# Crystals that contain arsenic compared by band gaps

This entry covers 6 crystals that contain arsenic. Their band gaps were calculated with QSGW, using VASP. The crystal structures had been relaxed with r2SCAN before these calculations. The mean atomic mass is not a calculated result. It follows from the formula.

<table>
<tr><th>crystal</th><th>structure</th><th>mean atomic mass (u)</th><th>band gap (eV)</th></tr>
<tr><td>ScAsO4</td><td>Cmmm</td><td>30.65</td><td>4.072</td></tr>
<tr><td>AlInAs2</td><td>P3m1</td><td>72.91</td><td>1.731</td></tr>
<tr><td>AlInAsP</td><td>P3m1</td><td>61.92</td><td>1.929</td></tr>
<tr><td>BAs</td><td>R-3m</td><td>42.87</td><td>1.128</td></tr>
<tr><td>GaAlAs2</td><td>P3m1</td><td>61.64</td><td>2.104</td></tr>
<tr><td>AlInSbAs</td><td>P3m1</td><td>84.62</td><td>0.937</td></tr>
</table>

The band gap is largest for ScAsO4, with 4.072 eV. It is smallest for AlInSbAs, with 0.937 eV. The mean atomic mass tends to fall as the band gap rises. Some crystals do not follow this. AlInAsP and BAs do not fit the tendency. The band gap is 1.929 eV for AlInAsP and 1.128 eV for BAs. The mean atomic mass is 61.92 u for AlInAsP and 42.87 u for BAs, so the mean atomic mass of AlInAsP is higher.